**Calculated maximum atomic spin moment and density of states near the Fermi level of point defects in crystals that contain nickel**

Here we collect 9 point defects in crystals that contain nickel together with their maximum atomic spin moment and density of states near the Fermi level. Every value was calculated with PBE, using SIESTA.

\begin{tabular}{lrrrr}
\hline
crystal & crystal structure & defect & max. spin moment of an atom (μB) & DOS within 0.4 eV of the Fermi level (states/eV per atom) \\
\hline
MnFeNi2 & P4/mmm & 12.5\% Co & 3.370 & 1.00 \\
FeNi3 & Cmmm & 16.7\% Cu & 2.860 & 0.98 \\
FeNiPdPt & Pmmm & 25\% Ge & 3.194 & 0.90 \\
Fe2Co3Ni3 & P-4m2 & 16.7\% Pd & 2.925 & 0.85 \\
CoNi2S4 & I4\_1/amd & Bi-doped, cell of 28 atoms & 0.327 & 0.63 \\
NiO & rock salt & 12.5\% Cu & 1.511 & 0.55 \\
MgNi2O4 & I4\_1/a & 12.5\% Mn & 2.745 & 0.38 \\
Al2NiCu & Cm & 25\% Fe & 1.383 & 0.35 \\
MnNiSb & half-Heusler & Zn-doped, cell of 24 atoms & 3.893 & 0.28 \\
\hline
\end{tabular}

Of all the crystals in the table, MnFeNi2 with 12.5% Co has the highest density of states near the Fermi level, 1.00 states/eV per atom, and Zn-doped MnNiSb the lowest, 0.28 states/eV per atom. The density of states near the Fermi level and the maximum atomic spin moment do not appear to be related in any clear way here. Averaged over the 4 crystals that contain iron, the density of states near the Fermi level is 0.93 states/eV per atom, compared with 0.44 states/eV per atom for the remaining crystals.